For 10 crystals of space group P4/mmm, the density and volume per atom were computed with PBE using the unnamed code, and the results are collected in the following table. The mean atomic mass in the table is not a calculated result but follows from the chemical formula.

\begin{tabular}{lrrr}
\hline
crystal & density (g/cm³) & mean atomic mass (u) & volume per atom (Å³) \\
\hline
InCdS2O & 4.8 & 61.5 & 21.2 \\
CaRu2O5 & 4.9 & 40.3 & 13.6 \\
H & 0.2 & 1.0 & 7.6 \\
Sc2GeTe2 & 3.3 & 83.5 & 42.2 \\
LiBe4 & 1.0 & 8.6 & 14.9 \\
Ge5Sn & 6.5 & 80.3 & 20.6 \\
Pb & 10.0 & 207.2 & 34.5 \\
Na & 1.0 & 23.0 & 39.9 \\
LiTaH4 & 4.6 & 32.0 & 11.7 \\
ZrMo2C2 & 8.4 & 61.4 & 12.1 \\
\hline
\end{tabular}

- The lowest density was calculated for H, 0.2 g/cm³, whereas Pb reaches the highest density in the set, 10.0 g/cm³.
- In general, the density is higher where the mean atomic mass is higher.
- Compare Sc2GeTe2 and CaRu2O5: the mean atomic mass is higher for Sc2GeTe2 (83.5 u against 40.3 u), whereas the density of Sc2GeTe2 is lower (3.3 g/cm³ against 4.9 g/cm³). This does not follow the tendency.
- Heavier atoms are found in Sc2GeTe2 than in CaRu2O5, yet Sc2GeTe2 has the lower density. The cause is the volume per atom, which is 42.2 Å³ for Sc2GeTe2 and 13.6 Å³ for CaRu2O5.